**A table of maximum zone-centre phonon frequency without LO shift and density for crystals that contain phosphorus**

Listed in the table are the maximum zone-centre phonon frequency without LO shift and density of 6 crystals that contain phosphorus, computed with PET-OMAD-S using the UPET 0.3.1 code.

| crystal | max. phonon at Γ, no LO shift (cm⁻¹) | density (g/cm³) |
|---|---|---|
| Al2B2PN3 (Pmm2) | 943.8 | 3.23 |
| Al4GaP5 (R3m) | 466.1 | 2.71 |
| HfGeSn2P4 (Cm) | 403.9 | 4.98 |
| Ga2SbAs2P (Cm) | 342.3 | 5.17 |
| Ga3InSb3P (R3m) | 298.5 | 5.41 |
| Pt6SbP (I4mm) | 260.6 | 17.37 |

The density is highest for Pt6SbP (17.37 g/cm³) and lowest for Al4GaP5 (2.71 g/cm³). If you sort the table by maximum zone-centre phonon frequency without LO shift, you will find that a higher maximum zone-centre phonon frequency without LO shift generally means a lower density. One exception is worth pointing out: Al2B2PN3 has a higher maximum zone-centre phonon frequency without LO shift than Al4GaP5 (943.8 cm⁻¹ against 466.1 cm⁻¹), but its density is higher, 3.23 g/cm³ compared with 2.71 g/cm³. The 3 crystals that contain antimony have a mean density of 9.32 g/cm³, while the rest average 3.64 g/cm³.